### Computed band gaps for a set of crystals that contain silicon

The 12 crystals that contain silicon below are listed with their band gaps, computed by GLLB-SC in GPAW. Crystal structures were relaxed beforehand with r2SCAN. Mean atomic masses are derived from the formulas, not from the calculations.

| crystal | structure | band gap (eV) | mean atomic mass (u) |
|---|---|---|---|
| Ba3Si6N2O12 | P-3 | 8.24 | 34.80 |
| Si3Ge3N8 | P-6 | 5.18 | 29.59 |
| Si2SnN4 | P2_1/m | 3.99 | 32.99 |
| Hf3Si3N8 | C2 | 3.65 | 52.27 |
| Si2Ge | I-4m2 | 0.95 | 42.93 |
| Si2Ge | P3m1 | 0.94 | 42.93 |
| BaSrSi | half-Heusler | 0.89 | 84.35 |
| SiSn | P6_3mc | 0.75 | 73.40 |
| SiGe5 | Imm2 | 0.66 | 65.21 |
| Si3Sn | Cmcm | 0.51 | 50.74 |
| Si3Ge5 | Cm | 0.50 | 55.93 |
| SiSn | P-6m2 | 0.43 | 73.40 |

Crystals with a larger band gap tend to have a lower mean atomic mass. A deviation: BaSrSi has band gap 0.89 eV and mean atomic mass 84.35 u, while Si3Ge5 has band gap 0.50 eV and mean atomic mass 55.93 u. Although the band gap of BaSrSi is larger, its mean atomic mass is higher. Comparison of Hf3Si3N8 with Si2Ge (P3m1) gives a further exception. For band gap, Hf3Si3N8 gives 3.65 eV and Si2Ge (P3m1) gives 0.94 eV, so Hf3Si3N8 has the larger band gap. For mean atomic mass, Hf3Si3N8 gives 52.27 u and Si2Ge (P3m1) gives 42.93 u, so the mean atomic mass of Hf3Si3N8 is higher. The 4 crystals that contain nitrogen have a mean band gap of 5.26 eV, the remaining ones 0.70 eV. No crystal in the table exceeds Ba3Si6N2O12 in band gap (8.24 eV), and none falls below SiSn (P-6m2) (0.43 eV).